For 12 crystals that contain oxygen, the minimum direct gaps given below were calculated with PBE0@PBE using GPAW 26.7.0. The calculations use structures relaxed earlier with PBE+D3(BJ). Unlike the other quantities, the mean atomic mass is taken from the formula rather than calculated.

| crystal | mean atomic mass (u) | minimum direct gap (eV) |
|---|---|---|
| LiHO (P2_1/m) | 8 | 7.327 |
| AlH3O3 (P2_1/c) | 11 | 8.238 |
| Na2SnH6O6 (R-3) | 18 | 6.083 |
| YAlO3 (P3m1) | 33 | 5.428 |
| ZrTe2O8 (P-3m1) | 43 | 5.222 |
| IO3 (P-1) | 44 | 3.866 |
| MgSnO2 (P2_1/m) | 44 | 3.812 |
| InAuP2O6 (C2) | 47 | 2.630 |
| MgSn3O4 (Amm2) | 56 | 3.688 |
| ZnSn3O4 (P4mm) | 61 | 2.937 |
| MgPbO2 (P4mm) | 66 | 3.830 |
| NbI2O (C2) | 91 | 2.414 |

Minimum direct gap and mean atomic mass tend to move in opposite directions, a larger minimum direct gap mostly going with a lower mean atomic mass. MgPbO2 departs from this: its minimum direct gap is larger than that of InAuP2O6 (3.830 eV against 2.630 eV), yet its mean atomic mass is higher (66 u against 47 u). The largest minimum direct gap, 8.238 eV, belongs to AlH3O3, the smallest, 2.414 eV, to NbI2O. The 3 crystals that contain hydrogen have a mean minimum direct gap of 7.216 eV, the others one of 3.759 eV.